## Results for crystals of space group P4/mmm: formation energy, maximum zone-centre phonon frequency without LO shift, density and minimum optical phonon frequency

The values below are formation energy, maximum zone-centre phonon frequency without LO shift, density and minimum optical phonon frequency of 17 crystals of space group P4/mmm, computed with SevenNet-l3i5 as implemented in SevenNet 0.13.0.

```
crystal     formation energy (eV/atom)  max. phonon at Γ, no LO shift (cm⁻¹)  density (g/cm³)  min. optical phonon at Γ (cm⁻¹)
BaAl2SnO6                      -2.1897                                   826             6.00                          -216.07
MnCrS2                         -0.4766                                   248             4.40                            64.98
TiCo2RuSi8                     -0.3942                                   437             4.74                           -76.24
NbPb2BiO6                      -1.4235                                   638             8.65                          -256.88
NaScTi2O6                      -2.7707                                   858             3.79                          -274.28
Ba3ZrNb2O9                     -2.9052                                   519             6.27                            64.62
Co5Si3Ge2                      -0.3275                                   337             7.60                           -47.59
Ca2SnPbO6                      -1.7505                                   713             5.80                          -178.38
NiRu                            0.1638                                   233            10.75                           135.74
Hf2InAgO6                      -2.1807                                   759             8.25                          -186.81
CaZr2SnO6                      -2.6591                                   759             4.97                          -179.45
Al6WMo                         -0.3060                                   337             6.05                            99.96
TiPb3O6                        -1.5101                                   681             8.89                          -257.59
LaNbPb2O6                      -1.9002                                   712             7.49                          -346.55
KLaHf2Se6                      -1.3638                                   267             5.94                           -68.08
Sr2NbSbO6                      -2.3245                                   545             5.56                           -86.40
Ti2MnCo                        -0.4643                                   267             6.61                           140.83
```

Crystals with a higher minimum optical phonon frequency mostly have a lower maximum zone-centre phonon frequency without LO shift, though not without exception. Compare BaAl2SnO6 and LaNbPb2O6: the minimum optical phonon frequency is -216.07 cm⁻¹ for BaAl2SnO6 and -346.55 cm⁻¹ for LaNbPb2O6, yet the maximum zone-centre phonon frequency without LO shift of BaAl2SnO6, 826 cm⁻¹, is higher than that of LaNbPb2O6, 712 cm⁻¹. CaZr2SnO6 and TiPb3O6 also break the tendency: CaZr2SnO6 has the higher minimum optical phonon frequency, -179.45 cm⁻¹ compared with -257.59 cm⁻¹, while its maximum zone-centre phonon frequency without LO shift of 759 cm⁻¹ is higher than the 681 cm⁻¹ of TiPb3O6.

A negative frequency in the table stands for an imaginary mode, which indicates that the structure is not stable as given.